Band gap, lattice parameter a, bulk modulus and shear modulus of crystals of space group Fm-3m

Using SIESTA with PW91, I obtained band gap, lattice parameter a, bulk modulus and shear modulus for 6 crystals of space group Fm-3m. These are listed in the table.

```
crystal    band gap (eV)   a (Å)  bulk modulus (GPa)  shear modulus (GPa)
Li3Bi                0.4  6.7542                  29                 23.4
Li3As                1.2  6.1646                  37                 30.8
Cs2NaInF6            5.2  9.0333                  38                 20.9
Li3P                 1.5  5.9965                  44                 36.6
Cs2CaHgF6            3.7  9.1995                  53                 22.1
SrTi2PbO6            1.9  7.8990                 184                107.9
```

The lattice parameter a and the band gap tend to rise together: a larger lattice parameter a usually comes with a larger band gap. Li3Bi and Li3P are an exception. Li3Bi has the larger lattice parameter a (6.7542 Å against 5.9965 Å). Yet its band gap is smaller, at 0.4 eV against 1.5 eV. For the 3 crystals that contain lithium, the lattice parameter a averages 6.3051 Å. For all other crystals in the table it averages 8.7106 Å. The largest value of lattice parameter a in this set, 9.1995 Å, is that of Cs2CaHgF6. The smallest, 5.9965 Å, is that of Li3P. Whether every crystal listed here can actually be made is not settled by calculations of this kind. Some are known only on paper.